### Crystals of space group P4/mmm and their calculated maximum atomic spin moments

Calculations with PBE in SIESTA have given us the maximum atomic spin moments of 13 crystals of space group P4/mmm, which are set out in the table below. The structures used here were relaxed beforehand with LDA. No calculation stands behind the mean atomic mass, which we obtained from the formula of each crystal.

```
crystal,mean atomic mass (u),max. spin moment of an atom (μB)
Al2GaNi9,54.33,0.3
Ba2TaRuO6,65.27,0.4
Sr2CrWO6,50.71,2.3
Fe4Co3Pd,63.32,2.8
CoNiC2,35.41,0.8
CoAu6Si,158.60,1.7
AlCo6W,70.55,0.6
Ba2TaFeO6,60.74,3.4
HfGa3Ni12,68.25,0.0
MnIr,123.58,1.3
CoPd6Si,90.69,2.1
CoPt6Si,157.19,2.1
AlCo6Mo,59.57,0.5
```

Among these crystals, Ba2TaFeO6 has the largest maximum atomic spin moment, at 3.4 μB, while HfGa3Ni12 has the smallest, at 0.0 μB. The mean atomic mass and the maximum atomic spin moment do not appear to be connected in any clear way for these crystals. Although the mean atomic mass of Ba2TaFeO6 (60.74 u) is very close to that of AlCo6Mo (59.57 u), the two differ clearly in maximum atomic spin moment, with 3.4 μB against 0.5 μB.